## Summary of mean nearest-neighbour distance, effective hole mass and electronic permittivity across crystals that contain zinc

For 11 crystals that contain zinc, the table lists mean nearest-neighbour distance, effective hole mass and electronic permittivity. These are calculated values, obtained with PBEsol in the unnamed plane-wave code. Unlike the other values, the mean atomic mass does not depend on the calculations, only on the formula.

\begin{tabular}{lrrrr}
\hline
crystal & mean nearest-neighbour distance (Å) & hole mass (mₑ) & electronic relative permittivity & mean atomic mass (u) \\
\hline
TiZnN2 (P3m1) & 1.971 & 0.4 & 12.3 & 35.32 \\
ZnBeCdTe3 (Cc) & 2.526 & 0.2 & 8.5 & 94.93 \\
Zn3Be2CdTe6 (P1) & 2.510 & 0.2 & 8.5 & 91.01 \\
Zn4BeSe5 (I-4) & 2.333 & 0.3 & 7.1 & 66.54 \\
MgZn5Se6 (Pmm2) & 2.449 & 0.3 & 6.9 & 68.75 \\
Zn2BeSe2S (P3m1) & 2.296 & 0.3 & 6.6 & 54.96 \\
Zn2GeSnO6 (R3) & 1.942 & 2.2 & 4.7 & 41.81 \\
SrZn2O3 (Immm) & 2.095 & 1.0 & 4.6 & 44.40 \\
ZnH4SeN2 (P2\_1) & 1.339 & 0.5 & 4.5 & 22.05 \\
MgZnO2 (R-3m) & 2.111 & 1.1 & 4.1 & 30.42 \\
Sr2MgZnF8 (P4/mmm) & 2.273 & 2.0 & 2.4 & 34.74 \\
\hline
\end{tabular}

The table suggests that the mean atomic mass tends to be lower in crystals whose effective hole mass is larger, at least as a rule. Zn2GeSnO6 goes against this: its effective hole mass is larger than that of ZnH4SeN2 (2.2 mₑ against 0.5 mₑ), yet its mean atomic mass is higher (41.81 u against 22.05 u). The mean effective hole mass is 1.4 mₑ for the 3 crystals that contain oxygen and 0.5 mₑ for all the others.